The table below lists the minimum direct gap, effective hole mass and effective electron mass of 16 crystals that contain magnesium. All values were calculated with r2SCAN+D3(BJ)-ATM in the unnamed code. The calculations describe the crystals as given, but they do not establish that all of them can be made. Some have so far existed only on paper.

| crystal | structure | minimum direct gap (eV) | hole mass (mₑ) | electron mass (mₑ) |
|---|---|---|---|---|
| MgAg2GeSe4 | I-4 | 1.02 | 0.4 | 0.1 |
| Mg2Zn2CdTe5 | Imm2 | 1.99 | 0.4 | 0.2 |
| Mg2Zn2CdSe5 | Imm2 | 2.04 | 0.5 | 0.2 |
| MgZn2Cd3O6 | P31m | 0.77 | 0.6 | 0.2 |
| MgZnSe2 | Pmc2_1 | 2.56 | 0.5 | 0.2 |
| CaMg2ZnCd2Se6 | Cm | 2.08 | 0.6 | 0.2 |
| Mg2Zn2CdS5 | Imm2 | 2.70 | 0.7 | 0.2 |
| MgGeN2 | I-42d | 3.24 | 0.6 | 0.3 |
| MgCdO2 | I-42d | 1.69 | 1.0 | 0.3 |
| MgS | P6_3mc | 4.21 | 0.8 | 0.3 |
| SrMgO2 | P4/mmm | 2.74 | 1.1 | 0.3 |
| Mg4Zn3O7 | C2/m | 3.73 | 1.4 | 0.3 |
| MgZnO2 | P-3m1 | 2.67 | 1.3 | 0.3 |
| MgCl2 | R-3m | 6.45 | 1.4 | 0.4 |
| MgSiO3 | C2/m | 5.84 | 2.5 | 0.4 |
| MgCdCl4 | C2/m | 4.85 | 1.5 | 0.5 |

- Of the crystals in the table, MgCl2 has the largest minimum direct gap, at 6.45 eV, and MgZn2Cd3O6 has the smallest, at 0.77 eV.
- Across most of the table, the crystals with a larger effective electron mass are also the ones with a larger minimum direct gap.
- This does not hold for MgCdO2 and Mg2Zn2CdS5. Although MgCdO2 has the larger effective electron mass of the two (0.3 mₑ against 0.2 mₑ), its minimum direct gap is smaller, at 1.69 eV against 2.70 eV.
- The 4 crystals that contain selenium have a mean minimum direct gap of 1.93 eV, against 3.41 eV for the rest.